What follows are the calculated outward shift of the neighbours and maximum shift of a host atom of 13 point defects in crystals that contain arsenic. The method was PBE, and the program was GPAW 26.7.0.

\begin{tabular}{lrrrr}
\hline
crystal & crystal structure & defect & mean outward shift of neighbours (Å) & max. shift of a host atom (Å) \\
\hline
Al4AsP3 & R3m & Al-on-P antisite (site 2 of 3), cell of 32 atoms & 0.2 & 0.20 \\
AlGaIn2As4 & Pmm2 & In-on-Al antisite, cell of 32 atoms & 0.1 & 0.15 \\
AlAs & zinc blende & As-on-Al antisite, cell of 54 atoms & 0.1 & 0.13 \\
Ga2InAs3 & P3m1 & As-on-Ga antisite (site 2 of 2), cell of 24 atoms & 0.1 & 0.10 \\
AlInAs2 & R3m & Al-on-As antisite (next to 3 Al and 1 In), cell of 28 atoms & 0.1 & 0.10 \\
Al4As3P & Pmm2 & P-on-Al antisite (next to 4 As), cell of 32 atoms & 0.1 & 0.07 \\
Li3As & P6/mmm & As vacancy, cell of 31 atoms & 0.0 & 0.06 \\
AlGa2As3 & Imm2 & Ga-on-Al antisite, cell of 30 atoms & 0.0 & 0.01 \\
Ta2Nb4AsP5 & Cm & Nb-on-Ta antisite (site 2 of 2), cell of 36 atoms & 0.0 & 0.01 \\
GaAs & zinc blende & Ga-on-As antisite, cell of 54 atoms & 0.0 & 0.01 \\
AlGa2Sb2As & Cm & As-on-Sb antisite (site 1 of 4), cell of 36 atoms & -0.1 & 0.15 \\
Ga3AlAs4 & P3m1 & Al vacancy, cell of 31 atoms & -0.1 & 0.23 \\
Al5GaAs6 & P3m1 & Ga vacancy, cell of 47 atoms & -0.1 & 0.15 \\
\hline
\end{tabular}

The outward shift of the neighbours and the maximum shift of a host atom do not follow each other in any obvious way. Crystals that contain aluminium number 9 here. They have a mean maximum shift of a host atom of 0.13 Å, while the others have one of 0.04 Å.